# Electronic permittivity and elastic constant C12 of crystals that contain tin

The electronic permittivity and elastic constant C12 given here for 12 crystals that contain tin were obtained by calculation, using PBE as implemented in VASP 6.6.1.

| crystal | structure | electronic relative permittivity | C12 (GPa) |
|---|---|---|---|
| SnCO4 | I-4 | 3.448 | 12.6 |
| CsRbSnCl6 | F-43m | 2.713 | 6.7 |
| SiSnC2 | P3m1 | 8.440 | 84.7 |
| CsKSnCl6 | F-43m | 2.740 | 7.6 |
| K4SnS4 | P-43m | 3.571 | 9.8 |
| CdSnF4 | R-3m | 3.422 | 67.5 |
| Zn2GeSnO6 | R3 | 4.714 | 142.1 |
| SnO2 | Fd-3m | 2.778 | 70.9 |
| SnSiO4 | P-42_1m | 4.134 | 138.2 |
| MgCdSn2O6 | R3 | 4.420 | 119.5 |
| Sr2TiSnO6 | P4/mmm | 5.006 | 86.5 |
| Cs2SnH6O6 | R-3 | 2.748 | 14.0 |

The highest electronic permittivity in the table belongs to SiSnC2, at 8.440. The lowest belongs to CsRbSnCl6, at 2.713. Crystals with a higher elastic constant C12 mostly have a higher electronic permittivity as well, though not in every case. Not every pair follows the trend. SnO2, whose elastic constant C12 is higher than that of K4SnS4 (70.9 GPa versus 9.8 GPa), has an electronic permittivity of 2.778, which is lower than the 3.571 found for K4SnS4. The mean electronic permittivity is 2.734 for the 3 crystals that contain caesium and 4.437 for all the others.